Band gaps in crystals of space group Imm2 that contain antimony

Calculated with PBE in Elk 10.4.9: band gaps of 8 crystals of space group Imm2 that contain antimony. All crystals were relaxed with PBEsol first. Mean atomic masses come from the formulas, not from the calculations.

```json
[
  {"crystal": "TaNbSb2", "mean atomic mass (u)": 129.3, "band gap (eV)": 0.000},
  {"crystal": "GaIn2BiSb2", "mean atomic mass (u)": 125.3, "band gap (eV)": 0.000},
  {"crystal": "GaIn2Sb2As", "mean atomic mass (u)": 103.0, "band gap (eV)": 0.000},
  {"crystal": "In3SbAsP", "mean atomic mass (u)": 95.4, "band gap (eV)": 0.000},
  {"crystal": "AlIn2SbP2", "mean atomic mass (u)": 73.4, "band gap (eV)": 0.358},
  {"crystal": "AlGa2SbAs2", "mean atomic mass (u)": 73.0, "band gap (eV)": 0.474},
  {"crystal": "Ga3SbAsP", "mean atomic mass (u)": 72.8, "band gap (eV)": 0.319},
  {"crystal": "AlGa2SbP2", "mean atomic mass (u)": 58.4, "band gap (eV)": 0.775}
]
```

Of the crystals listed, 3 contain aluminium. For them the band gap averages 0.536 eV. The remaining crystals average 0.064 eV. Mean atomic mass and band gap tend to move in opposite directions. A higher mean atomic mass usually comes with a smaller band gap. AlIn2SbP2 and Ga3SbAsP go against this. AlIn2SbP2 has the higher mean atomic mass (73.4 u against 72.8 u), yet its band gap is larger: 0.358 eV against 0.319 eV.

Usually, PBE gives band gaps smaller than those measured.